### Table: minimum direct gap and effective electron mass for crystals that contain carbon

This page gives calculated minimum direct gap and effective electron mass for 9 crystals that contain carbon. The calculations were done in CP2K at the LDA level. The crystal structures had been relaxed with r2SCAN before these calculations.

```json
[
  {"crystal": "Si8Ge7C", "structure": "C2", "minimum direct gap (eV)": 0.427, "electron mass (mₑ)": 0.27},
  {"crystal": "RbZnCO3F", "structure": "P-6m2", "minimum direct gap (eV)": 0.787, "electron mass (mₑ)": 0.37},
  {"crystal": "KZnCO3F", "structure": "P-6m2", "minimum direct gap (eV)": 1.148, "electron mass (mₑ)": 0.39},
  {"crystal": "RbCdCO3F", "structure": "P-6m2", "minimum direct gap (eV)": 1.392, "electron mass (mₑ)": 0.39},
  {"crystal": "KCdCO3F", "structure": "P-6m2", "minimum direct gap (eV)": 1.616, "electron mass (mₑ)": 0.40},
  {"crystal": "ScH3C3O6", "structure": "R3m", "minimum direct gap (eV)": 3.461, "electron mass (mₑ)": 1.21},
  {"crystal": "GeC", "structure": "P3m1", "minimum direct gap (eV)": 3.560, "electron mass (mₑ)": 0.43},
  {"crystal": "RbCaCO3F", "structure": "P-6m2", "minimum direct gap (eV)": 4.132, "electron mass (mₑ)": 0.56},
  {"crystal": "CaCO3", "structure": "Pnma", "minimum direct gap (eV)": 4.673, "electron mass (mₑ)": 1.29}
]
```

The minimum direct gap ranges from 0.427 eV for Si8Ge7C up to 4.673 eV for CaCO3. On the whole, the minimum direct gap and the effective electron mass go up together: a larger minimum direct gap tends to come with a larger effective electron mass. The trend breaks for GeC and ScH3C3O6. GeC has a minimum direct gap of 3.560 eV and ScH3C3O6 one of 3.461 eV, yet the effective electron mass is 0.43 mₑ for GeC and 1.21 mₑ for ScH3C3O6, so smaller for GeC.